Crystals of space group P6/mmm: c-axis Drude plasma energy, basal-plane product of resistivity and mean free path and mean nearest-neighbour distance

This table holds 12 crystals of space group P6/mmm. Each row gives the c-axis Drude plasma energy, basal-plane product of resistivity and mean free path and mean nearest-neighbour distance, calculated with r2SCAN in the unnamed code.

```
crystal   c-axis Drude plasma energy (eV)  basal-plane product of resistivity and mean free path (×10⁻¹⁶ Ω m²)  mean nearest-neighbour distance (Å)
BaAu2                                 3.2                                                               20.539                                 3.03
SrGa2                                 2.7                                                               17.254                                 2.81
SrGa2Au3                              7.7                                                               16.345                                 2.78
SrPd5                                 5.4                                                               13.407                                 2.77
SrSi2                                 3.3                                                                8.086                                 2.69
Ni3Sn2Sb                              6.3                                                               11.402                                 2.62
In2Ni3Sn                              7.1                                                               17.373                                 2.61
TaP2                                  9.8                                                                6.227                                 2.53
AlP2                                  8.4                                                                4.802                                 2.52
YB2                                   4.8                                                               11.188                                 2.17
NbC2                                 10.3                                                                4.630                                 2.03
AlB2                                 10.5                                                               11.278                                 1.95
```

- Crystals with a larger mean nearest-neighbour distance mostly have a lower c-axis Drude plasma energy.
- YB2 has a mean nearest-neighbour distance of 2.17 Å and a c-axis Drude plasma energy of 4.8 eV. SrGa2Au3 has a larger mean nearest-neighbour distance, 2.78 Å. Its c-axis Drude plasma energy, 7.7 eV, is nonetheless higher. This pair goes against the trend.
- SrGa2 and SrGa2Au3 match closely in mean nearest-neighbour distance, at 2.81 Å and 2.78 Å. In c-axis Drude plasma energy they differ clearly, with 2.7 eV and 7.7 eV.
- At the top of the mean nearest-neighbour distance scale stands BaAu2, with 3.03 Å. At the bottom stands AlB2, with 1.95 Å.